What follows is a table of 12 crystals of space group R-3m. The elastic constant C11, Debye temperature and longitudinal speed of sound in it were calculated at the SevenNet-l3i5 level with SevenNet.

```
crystal      C11 (GPa)  elastic Debye temperature (K)  longitudinal speed of sound (km/s)
Mg3ZnSi4N8      465.41                            848                                 9.4
AlGa4N5         418.37                            619                                 7.4
Hf2SiGe3N8      339.62                            448                                 6.4
Nb8C5           303.66                            469                                 6.3
TiNiSi4         134.39                            400                                 6.3
FePdSi4         157.88                            252                                 5.5
Nb2CO           249.59                            291                                 5.0
Re2W3           527.69                            287                                 4.8
NaTaP2          108.32                            276                                 4.3
Sn2SeS3          56.21                            224                                 3.5
Cs3K2AgSb2       21.90                            110                                 2.1
Cs4NbAlBr12      13.13                             88                                 1.7
```

- Longitudinal speed of sound and Debye temperature broadly move in the same direction in this set: a higher longitudinal speed of sound tends to come with a higher Debye temperature.
- FePdSi4 and Re2W3 go against the trend. The longitudinal speed of sound is higher for FePdSi4 (5.5 km/s versus 4.8 km/s), but the Debye temperature of FePdSi4 (252 K) is lower than that of Re2W3 (287 K).
- Averaged over the 3 crystals that contain nitrogen, the Debye temperature comes to 638 K, compared with 266 K for the remaining ones.